The shear modulus and volume per atom of crystals that contain tellurium as calculated

The table below lists the shear modulus and volume per atom of 6 crystals that contain tellurium, as I calculated them with Stillinger-Weber in LAMMPS 22 Jul 2025.

| crystal | structure | shear modulus (GPa) | volume per atom (Å³) |
|---|---|---|---|
| Zn5Te2SeS2 | Imm2 | 29 | 23.889 |
| Zn2Hg4Te3S3 | Pm | 20 | 27.122 |
| Cd4TeSe2S | Pmm2 | 29 | 28.394 |
| Zn6HgTe7 | R3m | 19 | 29.087 |
| Hg4Te2SeS | P1 | 17 | 29.918 |
| ZnHg2Te3 | I2_12_12_1 | 12 | 29.953 |

Of the crystals listed, ZnHg2Te3 has the largest volume per atom (29.953 Å³) and Zn5Te2SeS2 the smallest volume per atom (23.889 Å³). As a rule, the volume per atom falls as the shear modulus rises in this table, though not in every case. The tendency does not hold for Cd4TeSe2S and Zn2Hg4Te3S3. The shear modulus of Cd4TeSe2S is higher (29 GPa against 20 GPa), but its volume per atom (28.394 Å³) is larger than that of Zn2Hg4Te3S3 (27.122 Å³).